For 12 crystals that contain calcium, we calculate the band gap, volume per atom and density with r2SCAN, running the calculations in GPAW, and collect the results in the table below. The mean atomic mass is simple arithmetic on the formula, not an output of the calculations.

```
crystal,mean atomic mass (u),band gap (eV),volume per atom (Å³),density (g/cm³)
CaTe (zinc blende),83.8,3.4,44.452,3.1
Ca2TeSe (R3m),71.7,3.1,39.636,3.0
Ca2Pb (antifluorite),95.8,0.9,36.423,4.4
CaPb3 (Cu3Au type),165.4,0.0,29.622,9.3
CaMgSe2 (P4/mmm),55.6,2.0,23.607,3.9
CaAl2Si2 (P-3m1),30.0,0.0,21.137,2.4
CaIn2C2 (P2/m),58.7,0.0,18.092,5.4
CaCu4Pt (P-6m2),81.6,0.0,15.519,8.7
CaCN2 (P6_3/mmc),20.0,4.0,14.516,2.3
Ca2NbO4 (I4/mmm),33.9,0.0,13.441,4.2
CaSO4 (Cmcm),22.7,7.0,12.752,3.0
CaTiO3 (R3m),27.2,2.7,11.625,3.9
```

The table shows an opposing tendency: a larger band gap usually goes with a lower density. With a band gap of 2.7 eV, CaTiO3 outranks CaAl2Si2 at 0.0 eV. Its density, however, comes out higher: 3.9 g/cm³ for CaTiO3 against 2.4 g/cm³ for CaAl2Si2.